For 9 films that contain aluminium, the density of states near the Fermi level and work function listed here were calculated with PBE, using SIESTA 5.4.2. Before these calculations, the structures were relaxed with another method, LDA.

| crystal | crystal structure | film | DOS within 0.2 eV of the Fermi level (states/eV per atom) | work function (eV) |
|---|---|---|---|---|
| AlAu2(110) | I4/mmm | 11.7 Å | 0.235 | 4.636 |
| Al3CoAu(11-20) | P3m1 | 6.1 Å | 0.450 | 4.438 |
| Al3NiPd(11-20) | P3m1 | 8.1 Å | 0.384 | 4.423 |
| Ta2NbAl9(100) | C2/m | 6.8 Å | 0.453 | 4.194 |
| Al4CuRu(11-20) | R-3m | 6.1 Å | 0.618 | 4.128 |
| AlNi(10-11) | P6/mmm | 7.6 Å | 0.641 | 4.114 |
| Zn3Al8In4Pt3(100) | – | 9 Å, In at the surface | 0.480 | 3.952 |
| Hf10Al2Si3(101) | – | 10 Å, Al at the surface | 0.780 | 3.349 |
| Ti3AlCu2(010) | Pmmn | 16.7 Å | 0.782 | 3.257 |

Between AlAu2(110) and Ti3AlCu2(010) lies the full spread in density of states near the Fermi level, from 0.235 states/eV per atom to 0.782 states/eV per atom. Crystals with a higher density of states near the Fermi level mostly have a smaller work function. One exception is Al3CoAu(11-20): its density of states near the Fermi level is higher than that of Al3NiPd(11-20) (0.450 states/eV per atom against 0.384 states/eV per atom), yet its work function, 4.438 eV, is larger than that of Al3NiPd(11-20), 4.423 eV.